We calculated the band gaps of 11 crystals that contain oxygen with PBE+SOC, using FLEUR, and collected the results in the table below. All calculations used structures previously relaxed with PBE. Unlike the other columns, the mean atomic mass was derived from the formula rather than calculated.

```
crystal	mean atomic mass (u)	band gap (eV)
TiO2 (fluorite)	26.6	1.1
ZrO2 (fluorite)	41.1	3.3
LaAlO3 (cubic perovskite)	42.8	3.5
LiAgO (P4/mmm)	43.6	0.0
Y2O3 (P-3m1)	45.2	4.2
LiInO (P4/mmm)	45.9	0.0
NaInO (P4/mmm)	51.3	0.0
SrO (rock salt)	51.8	3.3
CeO2 (fluorite)	57.4	1.8
HfO2 (fluorite)	70.2	3.8
LiHgO (P4/mmm)	74.5	0.0
```

The band gap increased monotonically down the group in the series TiO2 1.1 eV, ZrO2 3.3 eV, HfO2 3.8 eV. The values gave no indication of a clear link between the mean atomic mass and the band gap. The mean band gap was 0.0 eV among the 3 crystals that contain lithium and 2.6 eV among the others.